# Table of point defects in crystals that contain oxygen with maximum atomic spin moment and maximum gap near the Fermi level

This table covers 12 point defects in crystals that contain oxygen. For each crystal it gives the maximum atomic spin moment and maximum gap near the Fermi level. The values come from calculations with r2SCAN in VASP.

```
crystal    crystal structure                                     defect  max. spin moment of an atom (μB)  max. gap near the Fermi level (eV)
Rb2Sn2O3                R-3m                                     25% Bi                              0.17                                0.76
AlCuO2              P6_3/mmc                 Cd-doped, cell of 32 atoms                              0.18                                1.03
Ta2O5                   Cmmm                                   12.5% Pd                              0.26                                1.05
Cr2CoO4               spinel                O vacancy, cell of 27 atoms                              2.86                                1.06
LiCrSi2O6               C2/c        Si-on-Cr antisite, cell of 40 atoms                              3.61                                1.26
NaLaW2O8                 I-4  W vacancy (site 1 of 2), cell of 23 atoms                              0.43                                1.29
SiO2                P4_12_12                                   6.25% Fe                              3.27                                2.65
BaO2                  I4/mmm                  K-doped, cell of 24 atoms                              0.08                                2.76
CaSnO3                   R-3                 Ga-doped, cell of 40 atoms                              0.11                                3.75
Zr3HfO8                P-4m2                                   16.7% Ta                              0.70                                3.81
Al2O3                   R-3c                 Ce-doped, cell of 40 atoms                              0.95                                4.35
CsClO3                   R3m                 Se-doped, cell of 35 atoms                              0.21                                4.53
```

There is no clear link between the maximum atomic spin moment and the maximum gap near the Fermi level in this set. Se-doped CsClO3 has the largest maximum gap near the Fermi level, with 4.53 eV. Rb2Sn2O3 with 25% Bi has the smallest, with 0.76 eV.